The effective hole mass, effective electron mass and band gap of crystals of space group Pmm2

Here we summarize GLLB-SC calculations in GPAW 26.7.0 of the effective hole mass, effective electron mass and band gap for 9 crystals of space group Pmm2. The crystal structures were relaxed beforehand with r2SCAN. Only the mean atomic mass is not a calculated result. It is obtained from the chemical formula.

| crystal | mean atomic mass (u) | hole mass (mₑ) | electron mass (mₑ) | band gap (eV) |
|---|---|---|---|---|
| YAgTeS | 89.1 | 0.6 | 0.46 | 1.02 |
| B4SbAsP2 | 37.7 | 0.3 | 0.31 | 1.03 |
| Cd4TeSe2S | 95.9 | 0.3 | 0.10 | 1.06 |
| ZnPbSeS | 95.9 | 0.6 | 0.34 | 1.15 |
| Mg2ZnHgTe3S | 91.2 | 0.6 | 0.15 | 1.38 |
| Zn3CdTeSe2S | 78.3 | 0.3 | 0.12 | 1.63 |
| Al3InAs2P2 | 50.9 | 0.3 | 0.31 | 2.11 |
| TaVO5 | 44.6 | 3.0 | 2.59 | 2.19 |
| BeCdSeS | 58.1 | 0.4 | 0.22 | 2.76 |

Of all the crystals listed, TaVO5 has the largest effective electron mass (2.59 mₑ) and Cd4TeSe2S the smallest (0.10 mₑ). There is a tendency for the effective hole mass and the effective electron mass to rise together, so a larger effective hole mass usually comes with a larger effective electron mass. One exception is Mg2ZnHgTe3S, with an effective hole mass of 0.6 mₑ and an effective electron mass of 0.15 mₑ, compared with B4SbAsP2, with an effective hole mass of 0.3 mₑ and an effective electron mass of 0.31 mₑ. Its effective hole mass is larger, but its effective electron mass is smaller. Crystals that contain sulfur, 6 in this table, average 0.23 mₑ in effective electron mass, while the others average 1.07 mₑ.